I calculated the density of states near the Fermi level and maximum shift of a host atom of 10 point defects in crystals that contain silicon with r2SCAN, using VASP, and collected the results in the table below.

```
crystal     crystal structure                                                defect  DOS within 0.4 eV of the Fermi level (states/eV per atom)  max. shift of a host atom (Å)
SrAlSi                  P-6m2                          Sr vacancy, cell of 23 atoms                                                       0.33                            0.1
Zr4HfTiSi4               P4/m                   Ti-on-Zr antisite, cell of 30 atoms                                                       0.75                            0.1
CoNiSi4                  R-3m                   Si-on-Ni antisite, cell of 24 atoms                                                       0.24                            0.1
YbSi                     Cmcm                          Yb vacancy, cell of 31 atoms                                                       0.27                            0.1
Si3Ge                    R-3m                          Ge vacancy, cell of 31 atoms                                                       0.46                            0.1
LaRhSi3                  I4mm                          La vacancy, cell of 24 atoms                                                       0.33                            0.1
Si4GeSn2C5                 Pm                     Li interstitial, cell of 25 atoms                                                       0.10                            0.2
Ta2NbSi6                 C222                   Si-on-Ta antisite, cell of 36 atoms                                                       0.29                            0.3
Si11C                      Pm                      H interstitial, cell of 25 atoms                                                       0.10                            0.9
Cd3Os4Si3                C2/m  Cd vacancy (next to 4 Cd and 8 Os), cell of 29 atoms                                                       0.61                            1.1
```

Knowing the maximum shift of a host atom of a crystal in this table tells little about its density of states near the Fermi level.